# Films that contain antimony, with calculated surface energy, mean nearest-neighbour distance and minimum direct gap

The table lists surface energy, mean nearest-neighbour distance and minimum direct gap for 17 films that contain antimony. All values were calculated with r2SCAN in VASP 6.6.1.

```
crystal,crystal structure,film,surface energy (J/m²),mean nearest-neighbour distance (Å),minimum direct gap (eV)
AlIn2SbP2(010),Imm2,10.7 Å,0.7,2.5239,0.94
GaIn2Sb3(100),Imm2,4.5 Å,0.4,2.6817,1.56
Ga2In3Sb2As3(11-20),R3m,8.6 Å,0.5,2.5795,1.10
SrCuSb(11-20),P6_3/mmc,6.7 Å,0.9,2.7533,0.62
AlSb(110),zinc blende,8.7 Å,0.6,2.6591,1.58
Ga2In2SbAs3(010),Cm,4.2 Å,0.4,2.4865,1.90
In3SbP2(010),Imm2,12.9 Å,0.7,2.5916,0.76
KSbS2(001),C2/c,8.8 Å,0.2,2.6114,1.61
AlIn2SbAs2(11-20),P3m1,6.5 Å,0.5,2.5896,0.71
Al4GaSb5(100),Imm2,4.4 Å,0.5,2.6118,1.69
AlBSbN(11-20),P3m1,5.1 Å,0.5,1.7603,0.70
SbAs(11-20),R3m,10.1 Å,0.5,2.6156,0.26
MgSb2O6(100),P4_2/mnm,4.7 Å,1.5,1.9299,2.28
InBSb2(11-20),P3m1,8.1 Å,0.1,2.4110,0.68
In3SbAs2(100),I-4m2,4.4 Å,0.4,2.6315,1.34
ZnAlSbTe(11-20),R3m,8.7 Å,0.5,2.6227,1.98
Ga2InSbAs2(100),Imm2,4.2 Å,0.4,2.4785,1.65
```

Mean nearest-neighbour distance ranges from 1.7603 Å for AlBSbN(11-20) to 2.7533 Å for SrCuSb(11-20). Mean nearest-neighbour distance says little about surface energy in this set. No clear pattern shows.